This table holds the mean nearest-neighbour distance, band gap and formation energy of 16 crystals of space group Cmcm, calculated with r2SCAN in VASP 6.6.1.

| crystal | mean nearest-neighbour distance (Å) | band gap (eV) | formation energy (eV/atom) |
|---|---|---|---|
| Hf3CN2 | 2.259 | 0.00 | -1.784 |
| ThGa4Co | 2.554 | 0.00 | -0.481 |
| InSb | 2.968 | 0.00 | -0.064 |
| CuSe | 2.358 | 0.00 | -0.192 |
| HfGe2 | 2.666 | 0.00 | -0.485 |
| Ti2Ta | 2.777 | 0.00 | 0.087 |
| Al3CoNiCu | 2.434 | 0.00 | -0.308 |
| ZnPtO3 | 2.023 | 1.52 | -0.943 |
| CsRbPt3S4 | 2.648 | 1.73 | -0.880 |
| CsSnI3 | 3.338 | 1.94 | -1.196 |
| Ga2O3 | 1.956 | 2.21 | -1.835 |
| TlI | 3.345 | 2.52 | -0.872 |
| Li2TeO4 | 1.873 | 2.83 | -1.570 |
| KNaCl2 | 2.815 | 4.04 | -1.976 |
| LaY2TaO7 | 2.100 | 4.12 | -3.766 |
| Hf2ZnO5 | 2.004 | 4.56 | -3.282 |

Sorting by formation energy roughly reverses the order by band gap, since higher formation energies tend to come with smaller band gaps. TlI and Hf3CN2 go against this. TlI has the higher formation energy of the two, -0.872 eV/atom compared with -1.784 eV/atom, but its band gap, 2.52 eV, is larger than the 0.00 eV of Hf3CN2. I keep in mind that calculations like these say nothing about whether each crystal can be made, and some exist only on paper.